## Minimum optical phonon frequency, elastic constant C12, mean nearest-neighbour distance and Debye temperature computed for crystals of space group R3

For 14 crystals of space group R3 we compute the minimum optical phonon frequency, elastic constant C12, mean nearest-neighbour distance and Debye temperature with MACE-MPA-0, using MACE 0.3.16, and collect the results in the table below.

```
crystal	min. optical phonon at Γ (cm⁻¹)	C12 (GPa)	mean nearest-neighbour distance (Å)	elastic Debye temperature (K)
LiHgAs3O6	57	24.98	1.845	178
GaIn3S6	58	73.96	2.513	257
GaCuSn2O6	59	143.04	2.031	408
Sc2SnPbO6	81	121.01	2.123	414
ZnCdSi2O6	83	132.30	1.855	493
In3BiO6	99	123.97	2.185	355
SrHfFe2O6	103	120.91	2.051	428
ZnCo4Ge3	115	119.25	2.375	436
YAl2Ga5O12	116	163.60	1.943	587
LuY3O6	129	126.94	2.226	441
FeNi3Si4	143	140.68	2.325	564
Sc3InO6	159	132.62	2.088	583
YAl3O6	160	151.31	1.920	720
Mg2ZrTiO6	186	123.47	1.988	629
```

As a rule, though not without exception, the crystals with the higher Debye temperature also show the higher elastic constant C12. One exception concerns Mg2ZrTiO6 and GaCuSn2O6: Mg2ZrTiO6 has the higher Debye temperature, 629 K compared with 408 K, but its elastic constant C12, 123.47 GPa, is lower than the 143.04 GPa of GaCuSn2O6. The 3 crystals that contain yttrium have a mean elastic constant C12 of 147.28 GPa, the others one of 114.20 GPa.